# Crystals that contain barium, with calculated band gap, formation energy and volume per atom

The table below lists band gap, formation energy and volume per atom for 7 crystals that contain barium, calculated with r2SCAN+rVV10 in the unnamed code.

| crystal | structure | band gap (eV) | formation energy (eV/atom) | volume per atom (Å³) |
|---|---|---|---|---|
| Ba4Zr5PbO15 | Cmmm | 3.83 | -3.48 | 14.65 |
| BaZr2PbO6 | Pmm2 | 3.92 | -3.21 | 14.65 |
| Ba2NbInO6 | P4/mmm | 0.38 | -2.91 | 14.31 |
| Ba2TaInO6 | P4/mmm | 0.94 | -2.98 | 14.28 |
| Ba2VInO6 | P4/mmm | 0.00 | -2.69 | 13.48 |
| BaNiF6 | R-3m | 2.19 | -2.82 | 13.18 |
| Ba2Ti3PbO9 | P-3m1 | 2.15 | -3.19 | 12.45 |

As a tendency, the crystals whose band gap is larger show a lower formation energy. An exception is found in BaNiF6 and Ba2TaInO6: the band gap of BaNiF6 is larger (2.19 eV against 0.94 eV), but its formation energy of -2.82 eV/atom is higher than the -2.98 eV/atom of Ba2TaInO6. The band gap ranges from 0.00 eV for Ba2VInO6 to 3.92 eV for BaZr2PbO6. Along Ba2VInO6 0.00 eV, Ba2NbInO6 0.38 eV, Ba2TaInO6 0.94 eV, where a single element moves down its group, the band gap increases from each member to the next. The 3 crystals that contain indium have a mean band gap of 0.44 eV. The others have a mean of 3.02 eV.